The volume per atom and density of crystals of space group I4_1/a

For 20 crystals of space group I4_1/a, the following table gives the volume per atom and density as calculated with PET-OMAD-S in UPET. The mean atomic mass is not a result of the calculations. It follows directly from the formula.

```
crystal,mean atomic mass (u),volume per atom (Å³),density (g/cm³)
HfSnSe4,102.2,23.828,7.1
ZrHfSe4,97.6,23.580,6.9
BaMoSe4,91.5,30.449,5.0
TaBiO4,75.7,13.184,9.5
SrWS4,66.6,25.068,4.4
LuNbS4,66.0,21.076,5.2
BiSbO4,65.8,13.502,8.1
HfSnO4,60.2,11.217,8.9
AgReO4,59.7,13.516,7.3
BiAsO4,58.0,12.748,7.6
BiPO4,50.7,11.708,7.2
LuVO4,48.3,11.312,7.1
YNbO4,41.0,12.145,5.6
LiGe,39.8,16.677,4.0
YAsO4,38.0,11.674,5.4
NiCu2O4,35.7,9.484,6.2
ZrTiO4,33.8,10.591,5.3
KBrO4,30.5,16.599,3.1
VPO4,24.3,8.670,4.7
NaAlH4,9.0,10.991,1.4
```

Of all the crystals in the table, BaMoSe4 has the largest volume per atom at 30.449 Å³, while VPO4 has the smallest volume per atom at 8.670 Å³. On the whole, crystals with a larger volume per atom also have a higher mean atomic mass, though not every pair follows this. Not every crystal fits, though. KBrO4 has a larger volume per atom than HfSnO4 (16.599 Å³ against 11.217 Å³), yet a lower mean atomic mass (30.5 u against 60.2 u). The mean volume per atom is 25.952 Å³ among the 3 crystals that contain selenium, compared with 13.539 Å³ among the rest.